# Comparing minimum direct gap, mean nearest-neighbour distance and formation energy across crystals of space group I4/mmm

The table gives calculated minimum direct gap, mean nearest-neighbour distance and formation energy for 7 crystals of space group I4/mmm. The calculations were done in VASP at the PBE level. The mean atomic mass in the table is not a calculated result, since it follows directly from the formula.

\begin{tabular}{lrrrr}
\hline
crystal & minimum direct gap (eV) & mean nearest-neighbour distance (Å) & formation energy (eV/atom) & mean atomic mass (u) \\
\hline
Pb5Te4S & 0.5 & 3.1538 & -0.407 & 157.8 \\
ZnPb2S3 & 1.0 & 2.4986 & -0.472 & 96.0 \\
Li4AgI5 & 2.7 & 3.0012 & -1.090 & 77.0 \\
Sc2InN3 & 0.6 & 2.2378 & -1.132 & 41.1 \\
Nb2PbAs2O9 & 1.4 & 2.0355 & -1.778 & 49.1 \\
SrLi2Ta2O7 & 2.6 & 2.0513 & -2.822 & 47.9 \\
Ca4TaNbAl2O12 & 1.4 & 2.0528 & -2.973 & 34.0 \\
\hline
\end{tabular}

Of all the crystals in the table, Pb5Te4S has the highest formation energy (-0.407 eV/atom) and Ca4TaNbAl2O12 the lowest (-2.973 eV/atom). Crystals with a higher mean atomic mass mostly also have a higher formation energy.

Nb2PbAs2O9 and Sc2InN3 depart from this pattern. The mean atomic mass is higher for Nb2PbAs2O9 (49.1 u) than for Sc2InN3 (41.1 u), yet the formation energy of Nb2PbAs2O9, at -1.778 eV/atom, is lower than the -1.132 eV/atom found for Sc2InN3. We split the table into the 3 crystals that contain oxygen and the others. The mean formation energy is -2.524 eV/atom for the first group and -0.775 eV/atom for the second.